### Calculated density of states near the Fermi level and density of crystals that contain magnesium

The following density of states near the Fermi level and density of 9 crystals that contain magnesium come from calculations I ran in GPAW with PBE.

```
crystal    structure  DOS within 0.2 eV of the Fermi level (states/eV per atom)  density (g/cm³)
MgO2        I4_1/amd                                                        1.7            2.442
Mg2Zn         I4/mmm                                                        0.3            3.212
MgCuSn2H6       Amm2                                                        0.1            3.873
YMgGe           Cmcm                                                        0.6            4.555
MgRuAs2          R3m                                                        0.9            4.810
MgRuSb2          R3m                                                        0.7            6.100
Y4MgScOs2       R-3m                                                        0.8            7.457
MgTiOs2C4       P4mm                                                        0.5            8.711
MgNbOs2C4       P4mm                                                        0.3            9.457
```

I see no clear relation between density and density of states near the Fermi level in this table. Mean density: 8.542 g/cm³ for the 3 crystals that contain osmium, 4.165 g/cm³ for the rest. MgNbOs2C4 has the highest density in the table, at 9.457 g/cm³, and MgO2 the lowest, at 2.442 g/cm³.

These results say nothing about whether each crystal can actually be made. Some of them exist only on paper.